For 11 films that contain fluorine, the band gap, ionisation energy, surface energy and electron affinity were computed with PBE in GPAW. The table shows them.

| crystal | crystal structure | film | band gap (eV) | ionisation energy (eV) | surface energy (J/m²) | electron affinity (eV) |
|---|---|---|---|---|---|---|
| Na2BrF(110) | P4/mmm | 5.6 Å | 4.7 | 6.9 | -0.002 | 2.2 |
| KF(001) | rock salt | 10.8 Å | 5.2 | 6.0 | 0.177 | 0.8 |
| BaGeF6(11-20) | R-3m | 7.5 Å | 5.7 | 9.1 | 0.193 | 3.4 |
| NaInF4(11-20) | R-3m | 5.8 Å | 4.5 | 8.9 | 0.195 | 4.5 |
| Na4H3F(110) | P4/mmm | 4.8 Å | 3.3 | 4.3 | 0.207 | 1.0 |
| Cd2SnF6(100) | I4/mmm | 7.9 Å | 1.3 | 5.6 | 0.297 | 4.3 |
| RbAlF4(100) | P4/mbm | 10.4 Å | 6.0 | 7.4 | 0.346 | 1.4 |
| Na3HF2(001) | C2/m | 19.0 Å | 3.8 | 4.6 | 0.351 | 0.8 |
| NaYF4(11-20) | R-3m | 5.9 Å | 6.0 | 8.1 | 0.448 | 2.1 |
| CaMgF4(010) | Cmmm | 3.6 Å | 3.7 | 6.8 | 0.655 | 3.0 |
| SrZnPF(100) | P4/nmm | 8.1 Å | 1.3 | 3.9 | 0.668 | 2.6 |

On the whole, the band gap is larger where the ionisation energy is higher. Compare NaInF4(11-20) with KF(001): ionisation energy 8.9 eV against 6.0 eV, band gap 4.5 eV against 5.2 eV. The ionisation energy of NaInF4(11-20) is higher, and still its band gap is smaller.